Calculated Debye temperature and Poisson's ratio for 19 crystals of space group Pmn2_1 are given in the table. The calculations used PET-OMat-S as implemented in UPET.

```
crystal,elastic Debye temperature (K),Poisson's ratio
AuPdGe2,195,0.387
InPd2Sb,199,0.378
TiIrGe2,268,0.369
TiNiGe2,294,0.367
CuAgAs2Te2,174,0.363
TiCoGe2,332,0.356
Cd3WN4,294,0.350
NiRuGe2,383,0.308
FeCoNiCu,413,0.300
FeNiGe2,398,0.297
Mg2Cu2SnSb,295,0.289
Ti2NiPtSi2,459,0.285
PdRuSi2,481,0.280
TiMoSi2,547,0.270
MnCoP2,600,0.244
BaCaH4,327,0.243
IrGeP,411,0.243
SiCN2,1140,0.223
GaBPN,744,0.193
```

The highest Poisson's ratio in the table belongs to AuPdGe2 (0.387), and the lowest to GaBPN (0.193). As a rule, though not without exceptions, a higher Debye temperature goes together with a lower Poisson's ratio in this table. This does not hold for FeCoNiCu and BaCaH4. Although the Debye temperature of FeCoNiCu is higher (413 K compared with 327 K), its Poisson's ratio is higher (0.300 compared with 0.243). The 3 crystals that contain phosphorus have a mean Poisson's ratio of 0.227, against 0.317 for the others.